### Table of minimum optical phonon frequency, density of states near the Fermi level and mean nearest-neighbour distance for crystals that contain silicon

I calculated the minimum optical phonon frequency, density of states near the Fermi level and mean nearest-neighbour distance of 8 crystals that contain silicon with PBEsol, using GPAW, and put the results in the table below.

\begin{tabular}{lrrr}
\hline
crystal & min. optical phonon at Γ (cm⁻¹) & DOS within 0.2 eV of the Fermi level (states/eV per atom) & mean nearest-neighbour distance (Å) \\
\hline
Si3Pb (R3m) & 58.9 & 0.114 & 2.4272 \\
SrAl2Si2 (P-3m1) & 107.3 & 0.150 & 2.6459 \\
NaAlSi (P4/nmm) & 110.4 & 0.144 & 2.7471 \\
WSiGe (Cmmm) & 127.3 & 0.177 & 2.6309 \\
TaWSi4 (Cmmm) & 140.7 & 0.235 & 2.6448 \\
BaSi2 (CdI2 type) & 143.8 & 0.378 & 2.7023 \\
CaSi (Cmcm) & 150.1 & 0.466 & 2.7450 \\
ZrV2Si2 (I4/mmm) & 172.3 & 0.547 & 2.4721 \\
\hline
\end{tabular}

As a rough trend, the entries with a higher density of states near the Fermi level also have a higher minimum optical phonon frequency. It doesn't hold for every pair. For SrAl2Si2 I get a density of states near the Fermi level of 0.150 states/eV per atom and a minimum optical phonon frequency of 107.3 cm⁻¹, for NaAlSi a density of states near the Fermi level of 0.144 states/eV per atom and a minimum optical phonon frequency of 110.4 cm⁻¹, so SrAl2Si2 has the higher density of states near the Fermi level but its minimum optical phonon frequency is lower. The minimum optical phonon frequency ranges from 58.9 cm⁻¹ for Si3Pb up to 172.3 cm⁻¹ for ZrV2Si2.